**Calculated electron affinity and ionisation energy for films with (110) faces**

Listed here are 11 films with (110) faces and their electron affinity and ionisation energy, each value calculated by GPAW with PBE.

```
crystal        crystal structure             film  electron affinity (eV)  ionisation energy (eV)
SiS2(110)                  I-42d           10.0 Å                     4.3                   6.753
LiCl(110)              rock salt            9.1 Å                     1.6                   6.658
GaAgSe2(110)               I-42d            8.6 Å                     4.4                   5.666
MgSnAs2(110)               I-42d            4.3 Å                     4.2                   5.414
Lu2Si2O7(110)               C2/m            5.3 Å                     2.8                   6.297
Li2S(110)           antifluorite            8.1 Å                     1.8                   5.371
BeSe(110)            zinc blende            3.7 Å                     2.9                   6.325
GaAs(110)            zinc blende            8.1 Å                     3.9                   4.980
BAs(110)             zinc blende           20.4 Å                     4.8                   5.073
HfSnO4(110)                 C2/m           11.3 Å                     4.8                   7.214
GeSn(110)            zinc blende  6.6 Å, H-capped                     3.8                   4.673
```

SiS2(110) and LiCl(110) differ little in ionisation energy, 6.753 eV against 6.658 eV, yet clearly in electron affinity, 4.3 eV against 1.6 eV. No clear relation between ionisation energy and electron affinity shows in this table. The 3 crystals that contain arsenic have a mean electron affinity of 4.3 eV, the rest 3.3 eV.